The table below lists the density of states near the Fermi level and maximum atomic spin moment of 6 point defects in crystals that contain iron, all calculated with rev-vdW-DF2 in VASP.

| crystal | crystal structure | defect | DOS within 0.4 eV of the Fermi level (states/eV per atom) | max. spin moment of an atom (μB) |
|---|---|---|---|---|
| FeI2 | CdI2 type | Cr-doped, cell of 24 atoms | 0.972 | 3.3 |
| FeI3 | P6_3/mcm | C interstitial, cell of 25 atoms | 0.962 | 3.3 |
| VFeTe4 | P-6m2 | Te vacancy (next to 3 Fe), cell of 23 atoms | 0.781 | 1.4 |
| FeRuCl6 | P-31m | H interstitial, cell of 25 atoms | 0.755 | 3.5 |
| Fe2AsI | P4mm | 25% Sn | 0.709 | 2.3 |
| FeBr2 | CdI2 type | 11.1% Sb | 0.575 | 3.4 |

Looking down the maximum atomic spin moment column, the largest value belongs to the H interstitial in FeRuCl6 (3.5 μB) and the smallest to the Te vacancy in VFeTe4 (1.4 μB). We looked for a connection between the maximum atomic spin moment and the density of states near the Fermi level in these data, but there is no clear one.